A comparison of minimum optical phonon frequency, lattice parameter a and maximum zone-centre phonon frequency without LO shift among crystals of space group R3m that contain arsenic

The table below lists the minimum optical phonon frequency, lattice parameter a and maximum zone-centre phonon frequency without LO shift of 12 crystals of space group R3m that contain arsenic, all calculated with PET-MAD-S 1.6+D3(BJ) in UPET 0.3.1.

| crystal | min. optical phonon at Γ (cm⁻¹) | a (Å) | max. phonon at Γ, no LO shift (cm⁻¹) |
|---|---|---|---|
| AlIn6As7 | 25 | 4.248 | 368 |
| In6BAs7 | 25 | 4.176 | 622 |
| AlGa3In3As7 | 28 | 4.122 | 374 |
| In5As3P2 | 32 | 4.235 | 328 |
| AlIn4As5 | 32 | 4.229 | 369 |
| Ga3In2As4P | 37 | 4.083 | 358 |
| Al5SbAs3P | 46 | 4.029 | 433 |
| Al3GaSbAs3 | 46 | 4.077 | 382 |
| Al3Ga2As5 | 48 | 3.993 | 392 |
| ZnInAsSe | 49 | 4.168 | 237 |
| Al2SbAs | 60 | 4.166 | 358 |
| Al2AsP | 90 | 3.924 | 421 |

Among all entries, the largest lattice parameter a is found for AlIn6As7 and the smallest lattice parameter a for Al2AsP, with values of 4.248 Å and 3.924 Å respectively. In these crystals, a higher minimum optical phonon frequency generally goes along with a smaller lattice parameter a. Comparing Al2SbAs with Al5SbAs3P shows a departure from the tendency: Al2SbAs has the higher minimum optical phonon frequency (60 cm⁻¹ versus 46 cm⁻¹) but the larger lattice parameter a (4.166 Å versus 4.029 Å). For the 7 crystals that contain indium, the lattice parameter a averages 4.180 Å. The remaining entries average 4.038 Å.